## Crystals that contain caesium: formation energy, volume per atom, maximum atomic spin moment and band gap

With PBEsol in the unnamed code, the formation energy, volume per atom, maximum atomic spin moment and band gap were calculated for 8 crystals that contain caesium. The table collects the results.

| crystal | formation energy (eV/atom) | volume per atom (Å³) | max. spin moment of an atom (μB) | band gap (eV) |
|---|---|---|---|---|
| Cs2LiCoF6 (R-3m) | −2.456 | 15.530 | 3.0 | 0.0 |
| CsCrF4 (P-62m) | −2.749 | 16.974 | 2.3 | 0.7 |
| Cs3VCr2F12 (Amm2) | −2.798 | 17.097 | 2.3 | 0.0 |
| Cs3Ti2CrF12 (Amm2) | −3.069 | 17.674 | 2.6 | 0.0 |
| Cs3CeF6 (Fm-3m) | −3.165 | 25.762 | 0.9 | 0.0 |
| Cs2CoSe2 (Ibam) | −0.715 | 33.386 | 2.1 | 0.0 |
| CsRbCuBr4 (I-4m2) | −1.172 | 37.546 | 0.4 | 0.2 |
| Cs4V2S5 (Cm) | −0.892 | 39.767 | 1.4 | 0.0 |

A larger maximum atomic spin moment usually comes with a smaller volume per atom in this table, with some exceptions. For Cs3Ti2CrF12 and CsCrF4 the tendency is reversed: maximum atomic spin moment 2.6 μB against 2.3 μB, volume per atom 17.674 Å³ against 16.974 Å³, so Cs3Ti2CrF12 has the larger maximum atomic spin moment but the larger volume per atom. At the top end of the volume per atom range stands Cs4V2S5 with 39.767 Å³. The bottom end is Cs2LiCoF6 with 15.530 Å³.